Table of density and volume per atom for crystals that contain germanium

For 7 crystals that contain germanium, density and volume per atom were computed with PET-OMat-S+D3(BJ), using UPET, and are collected below. For reference, the mean atomic mass is read off the formula rather than calculated.

| crystal | structure | density (g/cm³) | volume per atom (Å³) | mean atomic mass (u) |
|---|---|---|---|---|
| Si4GeC5 | I-4m2 | 3.850 | 10.6 | 24.5 |
| Ge2CO6 | C222 | 3.543 | 13.2 | 28.1 |
| SiGe3O8 | C2/m | 5.661 | 9.1 | 31.2 |
| Na3LiGe4 | Pnma | 3.392 | 22.4 | 45.8 |
| GeSn3O8 | Pmmm | 6.558 | 11.7 | 46.4 |
| GeSn2N4 | P2_1/m | 5.665 | 15.3 | 52.3 |
| CsKGe2Cl6 | P4/mmm | 3.058 | 28.8 | 53.0 |

Range of volume per atom: from 9.1 Å³ for SiGe3O8 up to 28.8 Å³ for CsKGe2Cl6. Crystals with a higher mean atomic mass tend to have a larger volume per atom as well, though not in every case. An exception is SiGe3O8 against Si4GeC5. Its mean atomic mass is higher (31.2 u against 24.5 u), yet its volume per atom is smaller (9.1 Å³ against 10.6 Å³).